### Calculated band gaps for crystals of space group Pnma

For 7 crystals of space group Pnma, band gaps were computed with AM05, using SIESTA, and are collected below. For the structures, a prior PBE relaxation was used. The column for mean atomic mass is fixed by each formula and was not calculated.

| crystal | band gap (eV) | mean atomic mass (u) |
|---|---|---|
| TiO2 | 2.898 | 26.6 |
| YCrO3 | 0.861 | 37.8 |
| LaCrO3 | 0.577 | 47.8 |
| SiGe | 0.272 | 50.4 |
| WP | 0.000 | 107.4 |
| HfPtSi | 0.000 | 133.9 |
| ZrPtSi | 0.000 | 104.8 |

Mean band gap: 1.445 eV for the 3 crystals that contain oxygen, 0.068 eV for all others. On the whole, mean atomic mass and band gap move in opposite directions. Where the mean atomic mass is higher, the band gap is mostly smaller.